## Band gap and mean nearest-neighbour distance across crystals of space group R3c

The table lists the band gap and mean nearest-neighbour distance of 15 crystals of space group R3c, calculated with LDA in VASP 6.6.1.

\begin{tabular}{lrr}
\hline
crystal & band gap (eV) & mean nearest-neighbour distance (Å) \\
\hline
TiAlO3 & 0.00 & 1.885 \\
TiFeO3 & 0.00 & 1.908 \\
AlInO3 & 2.57 & 1.920 \\
TiGaO3 & 0.00 & 1.928 \\
LiTaO3 & 3.74 & 1.932 \\
TiVO3 & 0.00 & 1.951 \\
TiRuO3 & 0.25 & 1.954 \\
GaInO3 & 1.92 & 1.964 \\
TiIrO3 & 0.00 & 1.968 \\
ScTiO3 & 0.00 & 1.977 \\
ZnSnO3 & 1.38 & 1.989 \\
TiInO3 & 0.00 & 1.996 \\
AlGaS3 & 1.64 & 2.354 \\
GaInS3 & 0.40 & 2.398 \\
Ag3SbS3 & 0.21 & 2.403 \\
\hline
\end{tabular}

- Similar mean nearest-neighbour distances, 1.951 Å for TiVO3 and 1.964 Å for GaInO3, go with distinct band gaps, 0.00 eV and 1.92 eV.
- The mean nearest-neighbour distance gives no useful indication of the band gap here.
- Crystals that contain titanium, 8 in all, average 0.03 eV in band gap, against 1.69 eV for the remainder.